## Calculated mean nearest-neighbour distance and surface energy of films with (10-10) faces

Here are 12 films with (10-10) faces with their mean nearest-neighbour distance and surface energy, all calculated with MEAM in LAMMPS.

| crystal | crystal structure | film | mean nearest-neighbour distance (Å) | surface energy (J/m²) |
|---|---|---|---|---|
| AlN(10-10) | wurtzite | 8.0 Å | 1.8779 | 1.610 |
| FeCo8Ni3(10-10) | P-31m | 7.4 Å | 2.4007 | 2.110 |
| NiCu(10-10) | R-3m | 4.4 Å | 2.4407 | 1.580 |
| CoCu(10-10) | NiAs type | 4.3 Å | 2.4423 | 1.548 |
| Ni(10-10) | hcp | 12.7 Å | 2.4602 | 1.671 |
| NiPt(10-10) | R-3m | 5.5 Å | 2.5010 | 1.866 |
| Cu5Pt(10-10) | P-3m1 | 6.8 Å | 2.5038 | 1.397 |
| CoPd(10-10) | P-3m1 | 9.1 Å | 2.5068 | 1.766 |
| Al3Pt2(10-10) | P-3m1 | 10.9 Å | 2.5379 | 1.546 |
| Pd(10-10) | hcp | 11.8 Å | 2.6947 | 1.442 |
| Ir(10-10) | hcp | 9.4 Å | 2.7081 | 2.863 |
| Ti(10-10) | P6/mmm | 14.5 Å | 2.7238 | 2.773 |

Of all the crystals here, Ti(10-10) comes out with the largest mean nearest-neighbour distance (2.7238 Å), while AlN(10-10) has the smallest (1.8779 Å). I see no clear relation between the mean nearest-neighbour distance and the surface energy in this table. The mean nearest-neighbour distance hardly separates Pd(10-10) (2.6947 Å) from Ti(10-10) (2.7238 Å), while the surface energy does: 1.442 J/m² for Pd(10-10), 2.773 J/m² for Ti(10-10).